We calculated the maximum shift of a host atom and outward shift of the neighbours of 12 tin vacancies in crystals that contain oxygen. The method was PBEsol, and the program was VASP. The results are in the table.

| crystal | crystal structure | defect | max. shift of a host atom (Å) | mean outward shift of neighbours (Å) |
|---|---|---|---|---|
| SrSnO3 | Imma | Sn vacancy, cell of 29 atoms | 0.293 | 0.064 |
| SiGeSn2O8 | Cmmm | Sn vacancy, cell of 23 atoms | 0.198 | 0.046 |
| SiSn3O8 | R-3 | Sn vacancy, cell of 23 atoms | 0.260 | 0.113 |
| SnO2 | P4_2/mnm | Sn vacancy, +2% biaxial strain in the (001) plane, cell of 23 atoms | 0.122 | 0.106 |
| BaSnO3 | cubic perovskite | Sn vacancy, cell of 39 atoms | 0.126 | 0.095 |
| SnSiO4 | Cmmm | Sn vacancy, +2% biaxial strain in the (001) plane, cell of 23 atoms | 0.223 | 0.068 |
| ZnCdSnO4 | Pmma | Sn vacancy, cell of 27 atoms | 0.484 | 0.370 |
| CsRbSn2Pb2O7 | P3 | Sn vacancy (site 1 of 2), cell of 25 atoms | 0.434 | 0.308 |
| Al2SnPbO6 | R3 | Sn vacancy, cell of 39 atoms | 0.364 | 0.221 |
| TiSnO4 | Pmn2_1 | Sn vacancy, cell of 23 atoms | 0.317 | 0.132 |
| GeSnO4 | P-42_1m | Sn vacancy, cell of 23 atoms | 0.094 | 0.064 |
| K2SnO3 | Pnma | Sn vacancy, cell of 23 atoms | 1.745 | 0.524 |

Of all the crystals, the Sn vacancy in K2SnO3 reached the largest maximum shift of a host atom: 1.745 Å. The Sn vacancy in GeSnO4 had the smallest maximum shift of a host atom: 0.094 Å. A larger maximum shift of a host atom generally went with a larger outward shift of the neighbours. This was a tendency, not a strict rule. An exception appeared with the Sn vacancy in SrSnO3. Its maximum shift of a host atom of 0.293 Å exceeded the 0.122 Å of the Sn vacancy in SnO2. Its outward shift of the neighbours of 0.064 Å was nonetheless smaller than that of the Sn vacancy in SnO2, which was 0.106 Å.